For 9 crystals that contain magnesium, the elastic constant C13 and Young's modulus were calculated with MACE-MPA-0 using MACE, and the results are given below. These calculations give no indication of whether every crystal listed can be made. Some of the crystals exist only on paper.

| crystal | C13 (GPa) | Young's modulus (GPa) |
|---|---|---|
| Mg2ZnCdO4 (R-3m) | 88.72 | 176.63 |
| MgCd4O5 (R-3m) | 91.53 | 129.45 |
| Mg2ZnCu3 (R-3m) | 49.12 | 106.41 |
| MgZnCuO3 (P3m1) | 76.94 | 86.14 |
| MgGa6Ir6 (P6/mmm) | 113.26 | 85.52 |
| Mg2CdSnS4 (P4/mmm) | 40.91 | 73.08 |
| MgSnS2 (P4/mmm) | 36.38 | 58.98 |
| MgSnAs2 (I-42d) | 45.81 | 44.12 |
| KMg9Co2 (P6/mmm) | 23.40 | 31.47 |

For most crystals in the table, a higher Young's modulus is accompanied by a higher elastic constant C13. An exception to this tendency is Mg2ZnCdO4: its Young's modulus is higher than that of MgGa6Ir6 (176.63 GPa against 85.52 GPa), yet its elastic constant C13 is lower (88.72 GPa against 113.26 GPa).